# Table of elastic constant C44 and maximum zone-centre phonon frequency without LO shift for crystals that contain strontium

The values of elastic constant C44 and maximum zone-centre phonon frequency without LO shift in this table are calculated, not measured. They come from CHGNet 0.3.0 runs in the chgnet package for 17 crystals that contain strontium.

| crystal | C44 (GPa) | max. phonon at Γ, no LO shift (cm⁻¹) |
|---|---|---|
| Sr2HfMnO6 (P4/mmm) | 59.32 | 646.1 |
| Sr3Zr2HfO9 (P4/mmm) | 49.78 | 783.8 |
| Sr2NbSnO6 (P4/mmm) | 42.05 | 672.5 |
| Sr3FeTeO7 (I4mm) | 32.81 | 535.4 |
| SrFeCO2 (P4/mmm) | 33.58 | 456.7 |
| Sr2ZrMnO6 (P4/mmm) | 50.73 | 620.5 |
| Sr2VGaO6 (Fm-3m) | 78.69 | 839.0 |
| Sr2VAlO6 (Fm-3m) | 89.71 | 645.8 |
| Sr2MnPbO6 (P-3m1) | 1.94 | 578.4 |
| Sr3HfSn2O9 (P4/mmm) | 59.41 | 755.4 |
| SrCaAl2O6 (P4/mmm) | 41.29 | 609.0 |
| SrSnO3 (cubic perovskite) | 57.15 | 594.7 |
| SrTiFe2O6 (P4/mmm) | 61.20 | 723.2 |
| Sr3CoIrO6 (R-3c) | 26.46 | 564.9 |
| Sr2TiCoO6 (P4/mmm) | 62.80 | 604.0 |
| SrTiAl2O6 (P4/mmm) | 83.18 | 906.7 |
| Sr3HfVO7 (I4mm) | 46.03 | 633.8 |

A higher elastic constant C44 usually goes with a higher maximum zone-centre phonon frequency without LO shift here. This is a tendency, not a strict rule. Compare Sr2TiCoO6 with Sr3Zr2HfO9. The elastic constant C44 of Sr2TiCoO6 is higher, at 62.80 GPa versus 49.78 GPa. Its maximum zone-centre phonon frequency without LO shift, at 604.0 cm⁻¹ versus 783.8 cm⁻¹, is lower all the same. The mean elastic constant C44 is 71.48 GPa for the 3 crystals that contain vanadium. It is 47.26 GPa for the remaining ones.